Below are 10 point defects in crystals that contain gallium. For each one the table gives the distance to the site's neighbours and change in volume per atom, as calculated with PBE in VASP 6.6.1.

\begin{tabular}{lrrrr}
\hline
crystal & crystal structure & defect & mean distance to neighbours (Å) & change in volume (\%) \\
\hline
Ga2CoO4 & spinel & Sb-doped, cell of 28 atoms & 2.1500 & 4.836 \\
GaSb & zinc blende & 12.5\% Sn & 2.8708 & 4.596 \\
Al2GaN3 & Cmc2\_1 & Hg-doped, cell of 24 atoms & 2.2178 & 3.612 \\
Ga4PN3 & P3m1 & Sn-doped, cell of 32 atoms & 2.5796 & 1.809 \\
Ga2AsP & R3m & 25\% Si & 2.4552 & 1.088 \\
ZnGa2Te4 & I-4 & Cd-doped, cell of 35 atoms & 2.8309 & 0.618 \\
Ga2In4As4PN & C222 & 12.5\% S & 2.5856 & 0.070 \\
Ga3As2P & P3m1 & Zn-doped, cell of 24 atoms & 2.4305 & -0.380 \\
Ga4InAs4P & Cm & 8.33\% Zn & 2.4471 & -0.403 \\
Al2Ga2InSb5 & R3m & Se-doped, cell of 30 atoms & 2.7269 & -0.491 \\
\hline
\end{tabular}

At the top end of the distance to the site's neighbours range sits GaSb with 12.5% Sn with 2.8708 Å, and at the bottom end sits Sb-doped Ga2CoO4 with 2.1500 Å. Knowing the distance to the site's neighbours of a crystal in this set tells you little about its change in volume per atom.